Listed below are 18 crystals that contain phosphorus. Their maximum atomic spin moments were calculated in CP2K with LDA. Before these calculations, all structures were relaxed with PBE. The mean atomic mass is not calculated but taken from the formula.

<table>
<tr><th>crystal</th><th>max. spin moment of an atom (μB)</th><th>mean atomic mass (u)</th></tr>
<tr><td>Ca3VPO7 (I4mm)</td><td>1.44</td><td>26</td></tr>
<tr><td>MnP (Pnma)</td><td>1.63</td><td>43</td></tr>
<tr><td>NaMnP (P4/nmm)</td><td>1.75</td><td>36</td></tr>
<tr><td>CsMn2P2 (I4/mmm)</td><td>2.04</td><td>61</td></tr>
<tr><td>MnFeNi2P2 (Pmn2_1)</td><td>2.40</td><td>48</td></tr>
<tr><td>Mn4AsP3 (P-6m2)</td><td>2.64</td><td>48</td></tr>
<tr><td>MnNiP (P-62m)</td><td>2.68</td><td>48</td></tr>
<tr><td>Mn3Ni3AsP2 (P-6)</td><td>2.83</td><td>53</td></tr>
<tr><td>Mn3Ni3SbP2 (P-6)</td><td>2.90</td><td>58</td></tr>
<tr><td>Mn3Ni3GeP2 (P-6)</td><td>2.93</td><td>53</td></tr>
<tr><td>KCrP2S7 (C2)</td><td>3.11</td><td>34</td></tr>
<tr><td>Mn3SnP (R-3m)</td><td>3.20</td><td>63</td></tr>
<tr><td>Mn3Ni3BiP2 (P-6)</td><td>3.26</td><td>68</td></tr>
<tr><td>Mn2AsPO8 (Amm2)</td><td>3.87</td><td>29</td></tr>
<tr><td>MnPO4 (Cmcm)</td><td>3.89</td><td>25</td></tr>
<tr><td>KMnP2S7 (C2)</td><td>3.91</td><td>35</td></tr>
<tr><td>Mn2PCl (P-6m2)</td><td>4.04</td><td>44</td></tr>
<tr><td>Fe3PO7 (R3m)</td><td>4.16</td><td>28</td></tr>
</table>

Maximum atomic spin moment ranges from 1.44 μB for Ca3VPO7 to 4.16 μB for Fe3PO7. Mean atomic mass and maximum atomic spin moment show no clear relation in this table. With one element replaced down its group (Mn3Ni3AsP2 2.83 μB, Mn3Ni3SbP2 2.90 μB, Mn3Ni3BiP2 3.26 μB), maximum atomic spin moment goes up at each step.